# Computed densities for a set of crystals of two elements

The densities given here for 12 crystals of two elements were obtained by calculation, with PBEsol as the method and GPAW as the code. The mean atomic mass is taken from the chemical formula and does not depend on the calculations.

```
crystal,structure,density (g/cm³),mean atomic mass (u)
HfSi,CsCl type,9.9,103.3
YHf,C2/m,8.7,133.7
LiAg3,Fm-3m,8.5,82.6
Ag2Se,I4/mmm,7.8,98.2
YAg,CsCl type,7.1,98.4
InTe,C2/m,6.7,121.2
Cu3N,ReO3 type,6.3,51.2
PbBr2,rutile,5.4,122.3
SiGe9,Imm2,5.0,68.2
LiCu,P4/mmm,4.7,35.2
Ca3Au,Pnma,4.2,79.3
TiSi,zinc blende,2.7,38.0
```

The highest density in this set belongs to HfSi (9.9 g/cm³), and the lowest density belongs to TiSi (2.7 g/cm³). Comparing the columns shows that a higher density mostly accompanies a higher mean atomic mass, even if the pattern has exceptions. Not every pair fits the tendency. The mean atomic mass of PbBr2 (122.3 u) is higher than that of LiAg3 (82.6 u), but the density of PbBr2, 5.4 g/cm³, is lower than the 8.5 g/cm³ found for LiAg3. The atoms of PbBr2 are heavier than those of LiAg3, yet PbBr2 is less dense. The reason lies in the volume, since each atom occupies 37.34 Å³ in PbBr2 and only 16.20 Å³ in LiAg3, and density follows from mass divided by volume per atom. The 3 crystals that contain silver have a mean density of 7.8 g/cm³, while the remaining crystals average 6.0 g/cm³.